We used CP2K with PBEsol to calculate the maximum zone-centre phonon frequency without LO shift and bulk modulus of 6 crystals of space group P4/nmm, and the table summarizes what came out.

| crystal | max. phonon at Γ, no LO shift (cm⁻¹) | bulk modulus (GPa) |
|---|---|---|
| CsLiSe | 357.5 | 19.2 |
| SiSnSe | 223.3 | 50.5 |
| NbSiBi | 364.1 | 122.2 |
| NbSiP | 467.0 | 180.4 |
| WO3 | 1041.9 | 184.6 |
| PtW | 220.1 | 306.5 |

The bulk modulus does not follow the maximum zone-centre phonon frequency without LO shift in any evident way here. At one end of the range sits WO3, whose maximum zone-centre phonon frequency without LO shift is 1041.9 cm⁻¹, and at the other end sits PtW, with 220.1 cm⁻¹.